The mean nearest-neighbour distance and surface energy of 18 films that contain molybdenum are listed in the table below. All values were calculated with PBEsol in Quantum ESPRESSO.

| crystal | crystal structure | film | mean nearest-neighbour distance (Å) | surface energy (J/m²) |
|---|---|---|---|---|
| TlMo3Te3(10-10) | P6_3/m | 8.2 Å | 2.80 | 0.14 |
| KMo3Te3(0001) | P6_3/m | 4.6 Å | 2.76 | 0.90 |
| TaNbW2Mo2(010) | Amm2 | 6.8 Å | 2.71 | 3.18 |
| NbMo5(010) | Cmmm | 6.7 Å | 2.67 | 3.10 |
| NbMo2(100) | Fmmm | 7.9 Å | 2.56 | 3.43 |
| TiMoSi2(010) | P2_1/m | 4.0 Å | 2.51 | 2.12 |
| MoSi2(0001) | P6_222 | 11.0 Å | 2.49 | 2.29 |
| W5Mo2(110) | C2/m | 4.3 Å | 2.48 | 3.56 |
| NiMoP2(11-20) | P6_3/mmc | 6.6 Å | 2.24 | 2.21 |
| TaMoN2(10-10) | P-3m1 | 7.4 Å | 2.12 | 2.38 |
| ZrMoN2(11-20) | P-6m2 | 8.8 Å | 2.10 | 2.29 |
| HfMoN2(11-20) | P-6m2 | 7.4 Å | 2.09 | 1.76 |
| TiMo3N2(010) | Imm2 | 4.2 Å | 2.07 | 2.12 |
| TaMoCN(11-20) | P-6m2 | 7.3 Å | 2.07 | 2.93 |
| MoB(110) | I4_1/amd | 4.4 Å | 2.02 | 3.07 |
| WMoN(11-20) | R3m | 4.3 Å | 1.98 | 3.13 |
| WMoO4(100) | Cmmm | 3.5 Å | 1.95 | 1.83 |
| MoO2(001) | Fd-3m | 8.1 Å | 1.94 | 0.03 |

Within this set, the mean nearest-neighbour distance cannot be inferred from the surface energy, as no clear trend connects the two. The surface energy is highest for W5Mo2(110) (3.56 J/m²) and lowest for MoO2(001) (0.03 J/m²).